We calculated the maximum atomic spin moment and work function of 7 films with (100) faces with PW91, using SIESTA 5.4.2, and collect the results in the table below. The geometries underlying these results were relaxed with PBEsol in a preceding step.

```
crystal	crystal structure	film	max. spin moment of an atom (μB)	work function (eV)
VSnO4(100)	Cmmm	9.7 Å	1.102	6.78
VO2(100)	P4_2/mnm	9.1 Å	1.341	5.72
TiVO4(100)	P-42_1m	6.8 Å	1.480	5.27
FeNi3(100)	I4/mmm	3.5 Å	3.030	4.51
Co6Pd(100)	C2/m	11.7 Å	2.028	4.05
Sr2HfRuO6(100)	I4/m	11.2 Å	1.340	4.05
KMnCoAs2(100)	I-4m2	5.7 Å	3.370	3.05
```

Among the crystals considered, KMnCoAs2(100) has the largest maximum atomic spin moment (3.370 μB), whereas VSnO4(100) has the smallest maximum atomic spin moment (1.102 μB). For the majority of entries, a crystal whose work function is larger than that of another has a smaller maximum atomic spin moment. Comparing TiVO4(100) and Sr2HfRuO6(100) shows a deviation from this behaviour, since TiVO4(100) combines a larger work function (5.27 eV against 4.05 eV) with a maximum atomic spin moment that is larger (1.480 μB against 1.340 μB). For the 4 crystals that contain oxygen, we obtain a mean maximum atomic spin moment of 1.316 μB, while the rest average 2.809 μB.